**Computed mean nearest-neighbour distance and band gap for crystals of space group I-43m**

The table lists the mean nearest-neighbour distance and band gap of 10 crystals of space group I-43m, calculated with PBE in VASP. Unlike the other columns, the mean atomic mass was fixed by the formula alone.

```
crystal    mean nearest-neighbour distance (Å)  band gap (eV)  mean atomic mass (u)
Zn8Co5                                   2.504          0.000                 62.90
Zn8Au5                                   2.671          0.000                115.99
Zn8Cu5                                   2.547          0.000                 64.67
In                                       3.181          0.000                114.82
In3SbS4                                  2.676          0.643                 74.31
Na3SbSe4                                 2.739          0.968                 63.33
Na3NbSe4                                 2.670          1.280                 59.72
Na3TaSe4                                 2.672          1.633                 70.73
Na3SbS4                                  2.593          1.917                 39.87
Ca4Al6O13                                1.885          3.944                 23.05
```

A higher mean atomic mass tended to go with a larger mean nearest-neighbour distance. Zn8Au5 and Na3SbSe4 went against this. Zn8Au5 had the higher mean atomic mass, 115.99 u against 63.33 u, but its mean nearest-neighbour distance, 2.671 Å, was smaller than the 2.739 Å of Na3SbSe4. Of all entries, the mean nearest-neighbour distance was largest for In (3.181 Å) and smallest for Ca4Al6O13 (1.885 Å).

With PBE, calculated band gaps tend to come out smaller than measured values.